## Data brief: electron affinity and band gap of films with (10-10) faces

This brief covers 15 films with (10-10) faces. For each, it gives electron affinity and band gap. The values come from HSE06@PBE calculations run in GPAW. The structures were relaxed beforehand with PBE.

```json
[
  {"crystal": "GeC(10-10)", "crystal structure": "wurtzite", "film": "11.3 Å, H-capped", "electron affinity (eV)": 1.42, "band gap (eV)": 3.47},
  {"crystal": "BN(10-10)", "crystal structure": "wurtzite", "film": "8.9 Å", "electron affinity (eV)": 1.98, "band gap (eV)": 5.21},
  {"crystal": "CsInI2(10-10)", "crystal structure": "P-3m1", "film": "17.9 Å", "electron affinity (eV)": 2.53, "band gap (eV)": 3.10},
  {"crystal": "AlN(10-10)", "crystal structure": "wurtzite", "film": "10.9 Å", "electron affinity (eV)": 2.69, "band gap (eV)": 3.86},
  {"crystal": "SiGe(10-10)", "crystal structure": "R-3m", "film": "6.9 Å, H-capped", "electron affinity (eV)": 3.09, "band gap (eV)": 2.16},
  {"crystal": "ZnTe(10-10)", "crystal structure": "wurtzite", "film": "7.5 Å", "electron affinity (eV)": 3.21, "band gap (eV)": 2.54},
  {"crystal": "AlSb(10-10)", "crystal structure": "wurtzite", "film": "11.4 Å", "electron affinity (eV)": 3.55, "band gap (eV)": 1.60},
  {"crystal": "AlAs(10-10)", "crystal structure": "wurtzite", "film": "14.0 Å", "electron affinity (eV)": 3.56, "band gap (eV)": 2.17},
  {"crystal": "Al5GaAs6(10-10)", "crystal structure": "P31m", "film": "18.2 Å", "electron affinity (eV)": 3.67, "band gap (eV)": 1.93},
  {"crystal": "InP(10-10)", "crystal structure": "wurtzite", "film": "7.3 Å", "electron affinity (eV)": 3.86, "band gap (eV)": 1.74},
  {"crystal": "HgTe(10-10)", "crystal structure": "P3_221", "film": "17.8 Å", "electron affinity (eV)": 4.05, "band gap (eV)": 1.34},
  {"crystal": "BP(10-10)", "crystal structure": "wurtzite", "film": "13.8 Å", "electron affinity (eV)": 4.09, "band gap (eV)": 1.25},
  {"crystal": "AlGa2In3As3P3(10-10)", "crystal structure": "P31m", "film": "6.2 Å", "electron affinity (eV)": 4.19, "band gap (eV)": 1.52},
  {"crystal": "Zn4CdO5(10-10)", "crystal structure": "–", "film": "14 Å, Cd at the surface", "electron affinity (eV)": 4.45, "band gap (eV)": 2.02},
  {"crystal": "AlIn5N6(10-10)", "crystal structure": "P31m", "film": "10.5 Å", "electron affinity (eV)": 4.69, "band gap (eV)": 1.34}
]
```

BN(10-10) has the largest band gap in the table: 5.21 eV. BP(10-10) has the smallest: 1.25 eV. The trend is negative. A larger band gap usually comes with a smaller electron affinity. Zn4CdO5(10-10) goes against this trend. Its band gap is larger than that of AlSb(10-10), 2.02 eV against 1.60 eV. Yet its electron affinity is larger, 4.45 eV against 3.55 eV.